This table summarises the change in volume per atom, substitution energy, maximum gap near the Fermi level and distance to the site's neighbours of 11 fluorine-doped crystals. Each value comes from a PBEsol calculation run in the unnamed code.

```
crystal,crystal structure,defect,change in volume (%),substitution energy (eV),max. gap near the Fermi level (eV),mean distance to neighbours (Å)
La2O3,P-3m1,"F-doped, cell of 30 atoms",0.433,0.898,3.79,2.47
Ba2LaRuO6,R-3,"F-doped, cell of 30 atoms",0.573,-1.317,1.08,2.15
CaFe2Si4O12,C2,"F-doped, cell of 38 atoms",0.999,-0.459,0.79,1.64
K2TaSbO6,Fm-3m,"F-doped, cell of 40 atoms",2.531,0.286,1.54,2.12
Li3AsO4,Pmn2_1,"F-doped, cell of 32 atoms",1.688,0.425,2.00,1.84
Mg2SiO4,P-3m1,"F-doped, cell of 42 atoms",1.772,2.926,3.01,1.93
K6Si2O7,P2_1/c,"F-doped, cell of 30 atoms",5.214,1.274,3.03,1.70
MgZn3O4,Cm,"F-doped, −2.4% biaxial strain in the (11-20) plane, cell of 32 atoms",1.393,0.337,0.88,2.13
BN,wurtzite,"F-doped, cell of 72 atoms",1.382,6.664,3.16,1.83
HfO2,Pbca,"F-doped, cell of 48 atoms",0.524,2.074,3.93,2.30
Ga2O3,C2/m,"F-doped, cell of 30 atoms",2.496,0.791,1.91,2.10
```

As a rule, though not in every case, the substitution energy is higher where the maximum gap near the Fermi level is larger. Compare F-doped La2O3 with F-doped Mg2SiO4: the former has the larger maximum gap near the Fermi level, at 3.79 eV against 3.01 eV, but its substitution energy of 0.898 eV is lower than the 2.926 eV of F-doped Mg2SiO4. Of the crystals listed, F-doped BN has the highest substitution energy (6.664 eV) and F-doped Ba2LaRuO6 the lowest (-1.317 eV).

Only neutral defects are considered, and atoms added or removed are exchanged with the pure elements.